# Calculated formation energy and density of states near the Fermi level for crystals of space group I4/mmm that contain germanium

Unnamed-code calculations with r2SCAN gave the formation energy and density of states near the Fermi level of the 9 crystals of space group I4/mmm that contain germanium set out in the table.

\begin{tabular}{lrr}
\hline
crystal & formation energy (eV/atom) & DOS within 0.2 eV of the Fermi level (states/eV per atom) \\
\hline
ZrTiGe & -0.52 & 0.647 \\
TiMoGe & -0.46 & 0.617 \\
CaNi2Ge2 & -0.56 & 0.591 \\
W2Ge3 & 0.31 & 0.485 \\
CaAg2Ge2 & -0.32 & 0.282 \\
WGe2 & 0.13 & 0.208 \\
NaZn2Ge2 & -0.13 & 0.186 \\
SrZn2Ge2 & -0.42 & 0.177 \\
Ge2BC2 & 0.95 & 0.149 \\
\hline
\end{tabular}

For formation energy, the extremes are Ge2BC2 at 0.95 eV/atom and CaNi2Ge2 at -0.56 eV/atom, the former being the highest and the latter the lowest in the set. On the whole, crystals with a higher formation energy have a lower density of states near the Fermi level. The tendency is not without exceptions. W2Ge3 goes against this: its formation energy is higher than that of SrZn2Ge2 (0.31 eV/atom against -0.42 eV/atom), yet its density of states near the Fermi level is higher (0.485 states/eV per atom against 0.177 states/eV per atom).